### Distance to the site's neighbours and maximum gap near the Fermi level of tantalum-doped crystals

This entry collects distance to the site's neighbours and maximum gap near the Fermi level of 13 tantalum-doped crystals. We calculated everything with PBEsol, using VASP.

```
crystal,crystal structure,defect,mean distance to neighbours (Å),max. gap near the Fermi level (eV)
VFeBi,half-Heusler,"Ta-doped, cell of 24 atoms",2.5622,0.3
VCoSi,I-4m2,"Ta-doped, −1% biaxial strain in the (001) plane, cell of 24 atoms",2.3691,0.5
NbCu3Se4,P-42m,"Ta-doped, −3% biaxial strain in the (001) plane, cell of 32 atoms",2.6328,1.2
SrTiO3,cubic perovskite,"Ta-doped, cell of 35 atoms",1.9716,2.0
HfSnO4,Pmn2_1,"Ta-doped, cell of 24 atoms",2.0143,2.0
KNbO3,R3m,"Ta-doped, cell of 35 atoms",1.9275,2.1
Nb2O5,C2/m,"Ta-doped, cell of 28 atoms",1.9986,2.1
ZrTiPb2O6,I4mm,"Ta-doped, cell of 40 atoms",2.0146,2.1
HfTi3O8,Immm,"Ta-doped, cell of 36 atoms",1.9860,2.2
TiO2,I4_1/amd,"Ta-doped, cell of 30 atoms",1.9749,2.2
TiWO5,Pmc2_1,"Ta-doped, cell of 28 atoms",1.9329,2.3
SnSiO4,C222_1,"Ta-doped, cell of 24 atoms",1.8493,3.1
LiNbF6,R-3,"Ta-doped, cell of 32 atoms",1.9107,5.4
```

In most cases the crystal with the larger distance to the site's neighbours has the smaller maximum gap near the Fermi level. Not every pair follows it. For Ta-doped Nb2O5 the distance to the site's neighbours is 1.9986 Å and for Ta-doped SrTiO3 it is 1.9716 Å, but the maximum gap near the Fermi level of Ta-doped Nb2O5 (2.1 eV) is larger than that of Ta-doped SrTiO3 (2.0 eV). Mean distance to the site's neighbours: 1.9633 Å for the 9 crystals that contain oxygen, 2.3687 Å for all others.